Calculated mean nearest-neighbour distance and maximum zone-centre phonon frequency without LO shift of crystals of space group Amm2

The table lists the mean nearest-neighbour distance and maximum zone-centre phonon frequency without LO shift of 6 crystals of space group Amm2, calculated with MACE-MPA-0 in MACE. Mean atomic masses follow directly from the formulas and are not calculation results.

| crystal | mean nearest-neighbour distance (Å) | max. phonon at Γ, no LO shift (cm⁻¹) | mean atomic mass (u) |
|---|---|---|---|
| Ta5Mo3N8 | 2.1785 | 575.6 | 81.54 |
| Ta2Ag2P3Cl3 | 2.5018 | 343.6 | 77.69 |
| Ta2Mo2Si5Ge3 | 2.6545 | 350.2 | 76.01 |
| BaZr3Pb2O9 | 2.1678 | 718.6 | 64.63 |
| Al4As3P | 2.4305 | 378.2 | 45.46 |
| Cd2SeSO8 | 1.6955 | 1088.3 | 38.65 |

Crystals with a larger mean nearest-neighbour distance tend to have a lower maximum zone-centre phonon frequency without LO shift. The trend does not hold for Ta2Mo2Si5Ge3 and Ta2Ag2P3Cl3, among others: Ta2Mo2Si5Ge3 has the larger mean nearest-neighbour distance of the two (2.6545 Å against 2.5018 Å) but a higher maximum zone-centre phonon frequency without LO shift (350.2 cm⁻¹ against 343.6 cm⁻¹). Averaged over the 3 crystals that contain tantalum, the maximum zone-centre phonon frequency without LO shift is 423.1 cm⁻¹, against 728.4 cm⁻¹ for the rest.

These results do not establish that every crystal listed can be made. Some exist only as computed structures.